Band gap, electron affinity, surface energy and ionisation energy of films with (11-20) faces that contain antimony: calculated values

Calculations with PBE in VASP 6.6.1 were made for 10 films with (11-20) faces that contain antimony, and the band gap, electron affinity, surface energy and ionisation energy obtained from them are listed below.

| crystal | crystal structure | film | band gap (eV) | electron affinity (eV) | surface energy (J/m²) | ionisation energy (eV) |
|---|---|---|---|---|---|---|
| AlGaSbP(11-20) | R3m | 4.2 Å | 1.680 | 3.710 | 0.38 | 5.39 |
| TlSbTe2(11-20) | R-3m | 4.5 Å | 1.190 | 3.487 | 0.14 | 4.68 |
| GaInSb2(11-20) | R3m | 4.5 Å | 1.009 | 3.829 | 0.30 | 4.84 |
| Ga5SbAs4(11-20) | R3m | 8.3 Å | 0.937 | 3.910 | 0.48 | 4.85 |
| AlInSbAs(11-20) | P3m1 | 6.6 Å | 0.768 | 4.314 | 0.45 | 5.08 |
| InSb(11-20) | wurtzite | 7.0 Å | 0.749 | 4.157 | 0.32 | 4.91 |
| NaSbSeS(11-20) | R3m | 6.1 Å | 0.730 | 4.002 | 0.40 | 4.73 |
| In2SbAs(11-20) | R3m | 6.8 Å | 0.389 | 4.357 | 0.39 | 4.75 |
| Ga2BiSb(11-20) | R3m | 8.9 Å | 0.277 | 3.988 | 0.36 | 4.26 |
| In2SbP(11-20) | P3m1 | 17.8 Å | 0.220 | 4.308 | 0.27 | 4.53 |

As a tendency, the band gap decreased across the table as the electron affinity increased. This did not hold for AlInSbAs(11-20) and Ga2BiSb(11-20). The electron affinity of AlInSbAs(11-20) was larger (4.314 eV against 3.988 eV), while its band gap was larger (0.768 eV against 0.277 eV). Among the crystals of the table, AlGaSbP(11-20) had the largest band gap, at 1.680 eV, and In2SbP(11-20) the smallest, at 0.220 eV.